# Crystals that contain gallium and their mean nearest-neighbour distance and c-axis lattice thermal conductivity at 300 K

For 7 crystals that contain gallium, the table gives the mean nearest-neighbour distance and c-axis lattice thermal conductivity at 300 K. The calculations used r2SCAN as implemented in the unnamed code.

```
crystal      structure  mean nearest-neighbour distance (Å)  c-axis lattice thermal conductivity at 300 K (W/(m K))
Al3Ga2InSb6       P3m1                                2.683                                                    11.9
AlGa3InAs5         R3m                                2.468                                                    13.0
Mg2GaIn3O8        R-3m                                2.043                                                    16.7
AlGaIn2O6        P-6m2                                1.960                                                    19.1
Al2GaInP4        P-4m2                                2.395                                                    22.9
AlGa3Sb4          P3m1                                2.657                                                    27.5
Ga3In2P5         I-4m2                                2.412                                                    32.6
```

The mean nearest-neighbour distance ranges from 1.960 Å for AlGaIn2O6 to 2.683 Å for Al3Ga2InSb6. We find no clear link between the c-axis lattice thermal conductivity at 300 K and the mean nearest-neighbour distance here.